Below you find the minimum direct gaps for 10 crystals that contain oxygen. The numbers are calculated values. We used HSE06 in the unnamed code. Before these calculations, the structures had been relaxed with r2SCAN. No calculation is behind the mean atomic mass. You can read it off the formula.

| crystal | structure | mean atomic mass (u) | minimum direct gap (eV) |
|---|---|---|---|
| ZnCdO2 | P-4m2 | 52.45 | 1.46 |
| LaMnSbO | P4/nmm | 82.90 | 1.47 |
| Ba2TiPbO6 | Fm-3m | 62.57 | 3.00 |
| ZrTiO4 | I4_1md | 33.85 | 4.09 |
| Nb2O5 | C2/m | 37.97 | 4.15 |
| ZnSiO3 | Imm2 | 28.29 | 4.52 |
| ZrTi3O8 | Pm | 30.23 | 4.81 |
| LaNbO4 | I4_1/a | 49.30 | 5.84 |
| Sc2O3 | R-3c | 27.58 | 6.18 |
| SiO2 | P3_221 | 20.03 | 8.08 |

- The largest minimum direct gap belongs to SiO2 (8.08 eV). The smallest minimum direct gap belongs to ZnCdO2 (1.46 eV).
- Crystals with a larger minimum direct gap tend to have a lower mean atomic mass.
- LaNbO4 and ZrTiO4 break the pattern. LaNbO4 has the larger minimum direct gap, at 5.84 eV against 4.09 eV. Its mean atomic mass, 49.30 u, is higher than the 33.85 u of ZrTiO4.
- Compare ZnCdO2 with LaMnSbO. The minimum direct gap is almost equal (1.46 eV and 1.47 eV). The mean atomic mass is not: 52.45 u for ZnCdO2, 82.90 u for LaMnSbO.